# Computed minimum direct gap, electron affinity and ionisation energy: films that contain aluminium

The table lists the minimum direct gap, electron affinity and ionisation energy of 11 films that contain aluminium, as calculated with HSE06@PBE in GPAW 26.7.0. The crystal structures had been relaxed with r2SCAN before these calculations.

| crystal | crystal structure | film | minimum direct gap (eV) | electron affinity (eV) | ionisation energy (eV) |
|---|---|---|---|---|---|
| Al2B3As5(100) | C2 | 8.2 Å | 1.25 | 3.627 | 4.9 |
| GaAlSb2(010) | Pmc2_1 | 15.0 Å | 1.28 | 3.729 | 4.9 |
| AlIn2Sb2As(010) | Imm2 | 6.6 Å | 1.10 | 4.275 | 5.1 |
| AlInSbP(11-20) | P3m1 | 6.4 Å | 1.73 | 4.106 | 5.5 |
| AlGa3As3P(010) | Cm | 7.9 Å | 2.24 | 3.800 | 5.5 |
| AlInP2(100) | P-4m2 | 18.0 Å | 2.24 | 3.970 | 5.7 |
| AlAs(001) | Pa-3 | 10.4 Å | 2.15 | 3.846 | 5.7 |
| AlInAsP(100) | Pmn2_1 | 8.2 Å | 2.10 | 3.735 | 5.8 |
| Al3As2P(100) | I-4m2 | 10.0 Å | 1.84 | 4.294 | 5.8 |
| AlP(11-20) | wurtzite | 3.9 Å | 3.29 | 3.412 | 6.5 |
| NbAlO4(001) | C2/m | 12.3 Å | 5.43 | 2.791 | 8.1 |

The minimum direct gap of NbAlO4(001), 5.43 eV, is the largest value in the table. At the other end, 1.10 eV is obtained for AlIn2Sb2As(010). When the crystals are compared by minimum direct gap, those with the larger values are mostly found to have a higher ionisation energy too. An exception is found for AlGa3As3P(010) and Al3As2P(100): the minimum direct gap of AlGa3As3P(010) is larger (2.24 eV against 1.84 eV), yet its ionisation energy is lower (5.5 eV against 5.8 eV). For AlInP2(100) and AlInAsP(100), too, the tendency does not hold. The minimum direct gap of AlInP2(100) is larger (2.24 eV against 2.10 eV), but an ionisation energy of 5.7 eV is calculated for AlInP2(100), which is lower than the 5.8 eV obtained for AlInAsP(100). The mean minimum direct gap is 1.37 eV for the 3 crystals that contain antimony and 2.57 eV for all others.